**Table of calculated ionisation energy, surface energy and mean nearest-neighbour distance: films that contain aluminium**

Listed below are the ionisation energy, surface energy and mean nearest-neighbour distance of 9 films that contain aluminium, as calculated with r2SCAN in VASP.

| crystal | crystal structure | film | ionisation energy (eV) | surface energy (J/m²) | mean nearest-neighbour distance (Å) |
|---|---|---|---|---|---|
| Al2InSb3(100) | I-4m2 | 11.1 Å | 4.93 | 0.57 | 2.6962 |
| Al3Sb2As(010) | Imm2 | 12.7 Å | 5.14 | 0.65 | 2.5316 |
| AlInSbP(11-20) | R3m | 8.6 Å | 5.31 | 0.63 | 2.4670 |
| Al2SbAs(11-20) | P3m1 | 6.3 Å | 5.35 | 0.65 | 2.4884 |
| AlIn2As3(100) | I-4m2 | 4.2 Å | 5.42 | 0.54 | 2.5008 |
| AlAs(11-20) | wurtzite | 18.0 Å | 5.58 | 0.79 | 2.4375 |
| Ga3AlN4(010) | Cm | 6.3 Å | 6.06 | 2.08 | 1.8557 |
| AlGaS3(010) | Cc | 6.4 Å | 6.24 | 0.50 | 2.2328 |
| ScAlO3(11-20) | R-3 | 5.0 Å | 6.43 | 1.61 | 1.8638 |

An inverse relation between mean nearest-neighbour distance and ionisation energy is seen: the crystals with a larger mean nearest-neighbour distance mostly show a lower ionisation energy. An exception to this tendency is provided by AlIn2As3(100) and AlInSbP(11-20): AlIn2As3(100) has the larger mean nearest-neighbour distance of the two (2.5008 Å against 2.4670 Å), yet its ionisation energy (5.42 eV) is higher than that of AlInSbP(11-20) (5.31 eV). The largest mean nearest-neighbour distance in the table is found for Al2InSb3(100) (2.6962 Å), and the smallest mean nearest-neighbour distance for Ga3AlN4(010) (1.8557 Å).